The table lists the maximum shift of a host atom and maximum atomic spin moment of 8 point defects in crystals that contain fluorine, calculated with r2SCAN+rVV10 in the unnamed plane-wave code.

| crystal | crystal structure | defect | max. shift of a host atom (Å) | max. spin moment of an atom (μB) |
|---|---|---|---|---|
| MnF2 | P4_2/mnm | F vacancy, cell of 23 atoms | 0.21 | 4.267 |
| NbFeF6 | Fm-3m | Fe-on-Nb antisite, cell of 32 atoms | 0.05 | 4.049 |
| ZrVF6 | Fm-3m | Zr-on-V antisite, cell of 32 atoms | 0.07 | 2.180 |
| PdAs2F12 | P-1 | Pd interstitial, cell of 31 atoms | 0.34 | 1.137 |
| Tl2SiF6 | Fm-3m | Tl vacancy, cell of 35 atoms | 0.28 | 0.378 |
| LaOF | R-3m | Cu interstitial, cell of 25 atoms | 0.08 | 0.217 |
| RbMgF3 | cubic perovskite | Mg vacancy, cell of 39 atoms | 0.12 | 0.217 |
| Cs2SiF6 | Fm-3m | Cs vacancy, cell of 35 atoms | 0.06 | 0.046 |

In this table, the maximum shift of a host atom and the maximum atomic spin moment show no clear relation to each other. Among these crystals, the maximum shift of a host atom is largest for the Pd interstitial in PdAs2F12 and smallest for the Fe-on-Nb antisite in NbFeF6, at 0.34 Å and 0.05 Å respectively.